The table lists the transverse speed of sound, Poisson's ratio, shear modulus and effective hole mass of 7 crystals of space group Cm, which we calculate with PBE in VASP.

```
crystal     transverse speed of sound (km/s)  Poisson's ratio  shear modulus (GPa)  hole mass (mₑ)
MgBeO2                                   4.6           0.3166                 61.1           1.168
YScAlInN4                                3.1           0.3479                 44.3           0.642
Sc2AlInN4                                4.8           0.2387                123.2           0.494
Mg3ZnSe4                                 2.2           0.3355                 17.5           0.450
Al4AsP3                                  4.1           0.2588                 45.2           0.318
Al5GaAs4P2                               3.5           0.2521                 42.4           0.238
Cd3HgSe2S2                               1.7           0.3561                 15.3           0.165
```

Crystals with a higher shear modulus mostly have a larger effective hole mass as well. Sc2AlInN4 and MgBeO2 go against this tendency. The shear modulus of Sc2AlInN4 is higher (123.2 GPa against 61.1 GPa), yet its effective hole mass is smaller (0.494 mₑ against 1.168 mₑ). The effective hole mass ranges from 0.165 mₑ for Cd3HgSe2S2 to 1.168 mₑ for MgBeO2.